For 13 crystals of space group C2/m, the table gives the mean nearest-neighbour distance, density and formation energy obtained from MACE-MPA-0 calculations in MACE 0.3.16. Mean atomic masses in the table follow directly from the formulas and are not results of the calculations.

| crystal | mean nearest-neighbour distance (Å) | density (g/cm³) | formation energy (eV/atom) | mean atomic mass (u) |
|---|---|---|---|---|
| Ta2NbAlCo8 | 2.480 | 10.6 | -0.2485 | 79 |
| Al4Ga | 2.846 | 3.5 | 0.0101 | 36 |
| RbSb2 | 3.193 | 4.3 | -0.2907 | 110 |
| SnPb5S6 | 2.970 | 6.9 | -0.5179 | 112 |
| Ni2PdPt | 2.624 | 12.9 | 0.0000 | 105 |
| Na2LaLuS4 | 2.787 | 4.2 | -1.8417 | 61 |
| CoGe | 2.393 | 8.3 | -0.2200 | 66 |
| Zn2P2O7 | 1.631 | 4.1 | -2.1343 | 28 |
| HfVSn2S8 | 2.476 | 4.4 | -0.7454 | 60 |
| SrCa3O4 | 2.414 | 3.8 | -3.0106 | 34 |
| InCu2 | 2.610 | 8.5 | 0.0732 | 81 |
| Li2HfO3 | 2.115 | 6.5 | -2.9313 | 40 |
| Nb2As3P | 2.585 | 6.9 | -0.5678 | 74 |

Crystals with a larger mean nearest-neighbour distance mostly have a higher mean atomic mass as well. With a mean nearest-neighbour distance of 2.846 Å, Al4Ga exceeds Ta2NbAlCo8 (2.480 Å) in this respect, yet the mean atomic mass of Al4Ga, 36 u, is lower than that of Ta2NbAlCo8, 79 u. At 3.193 Å, the mean nearest-neighbour distance of RbSb2 is the largest in the set. That of Zn2P2O7, 1.631 Å, is the smallest.